# Table of lattice parameter a and density for crystals with the fcc structure

In this exercise we look at 7 crystals with the fcc structure. Their lattice parameter a and density were calculated with PBEsol+D3, using GPAW, and are listed in the table.

| crystal | a (Å) | density (g/cm³) |
|---|---|---|
| Sr | 5.89 | 2.84 |
| In | 4.63 | 7.71 |
| Zn | 3.78 | 8.07 |
| Ti | 3.99 | 5.00 |
| Pd | 3.84 | 12.52 |
| Cu | 3.53 | 9.63 |
| Ni | 3.45 | 9.52 |

- At the top of the range of lattice parameter a is Sr with 5.89 Å. At the bottom is Ni with 3.45 Å.
- In most cases, a crystal with a higher density has a smaller lattice parameter a.
- Compare Pd with Ni. The density of Pd is higher (12.52 g/cm³ against 9.52 g/cm³), while its lattice parameter a is larger (3.84 Å against 3.45 Å).